The table that follows gathers 14 crystals of space group R3m together with their effective electron mass and band gap. The values are not measured but calculated, with PBE+D3(BJ) as implemented in CP2K. I did not relax the structures with the method used for the properties but beforehand, with PBE.

```
crystal	electron mass (mₑ)	band gap (eV)
Al4Ga3As7	0.1	0.8
Al4GaAs5	0.1	1.1
Al2In3P5	0.1	1.2
Al2AsP	0.3	1.5
ZnCd3TeSe3	0.1	0.5
SnC	0.1	1.4
ZnAlGaO4	0.3	1.7
Al3In2As3P2	0.1	0.7
GaAlP2	0.4	1.6
Cd4SeS3	0.1	0.6
Al6GaAs7	0.1	1.2
Zn3GaInO6	0.2	0.9
ZnCd3Te3Se	0.1	0.6
LiAlS2	0.3	1.4
```

Of the crystals in the table, ZnAlGaO4 has the largest band gap, 1.7 eV, and ZnCd3TeSe3 the smallest, 0.5 eV. There is a tendency, though not a strict one, for the effective electron mass to increase with the band gap. Consider SnC and Zn3GaInO6. The band gap is 1.4 eV for SnC and 0.9 eV for Zn3GaInO6, so SnC has the larger band gap. Its effective electron mass, however, is smaller: 0.1 mₑ, as against 0.2 mₑ. Among the crystals that contain selenium, of which there are 3, the band gap averages 0.6 eV, while among the rest it averages 1.2 eV.